**Calculated gap between filled and empty levels and maximum atomic spin moment of nitrogen-doped crystals**

For 9 nitrogen-doped crystals, the gap between filled and empty levels and maximum atomic spin moment were calculated with HSE06@PBE. The program used was GPAW. The table below shows the results. Before these calculations, the structures had been relaxed with PBEsol, which is a different method.

\begin{tabular}{lrrrr}
\hline
crystal & crystal structure & defect & gap between filled and empty levels (eV) & max. spin moment of an atom (μB) \\
\hline
Y2TaNbO8 & P1 & N-doped, cell of 24 atoms & 1.8 & 0.22 \\
Al2GaInO6 & Cm & N-doped, cell of 30 atoms & 1.9 & 0.23 \\
Zr2HfGeO8 & I-4 & N-doped, cell of 24 atoms & 2.8 & 0.26 \\
Al3GaO6 & R3 & N-doped, cell of 40 atoms & 2.7 & 0.27 \\
HfGeO4 & I4\_1/a & N-doped, cell of 24 atoms & 2.6 & 0.27 \\
Zr3GeO8 & Cmmm & N-doped, cell of 24 atoms & 2.5 & 0.28 \\
Si3GeO8 & Cmmm & N-doped, cell of 24 atoms & 2.6 & 0.29 \\
SnO2 & P4\_2/mnm & N-doped, −0.8\% biaxial strain in the (001) plane, cell of 24 atoms & 2.8 & 0.31 \\
GeO2 & P4\_12\_12 & N-doped, cell of 24 atoms & 3.2 & 0.31 \\
\hline
\end{tabular}

The table shows a tendency for the maximum atomic spin moment to increase with the gap between filled and empty levels. Some crystals do not fit this tendency. The tendency does not hold for N-doped Zr2HfGeO8 and N-doped Zr3GeO8. For N-doped Zr2HfGeO8, the gap between filled and empty levels is 2.8 eV and the maximum atomic spin moment is 0.26 μB. For N-doped Zr3GeO8, they are 2.5 eV and 0.28 μB. So N-doped Zr2HfGeO8 has the larger gap between filled and empty levels but the smaller maximum atomic spin moment.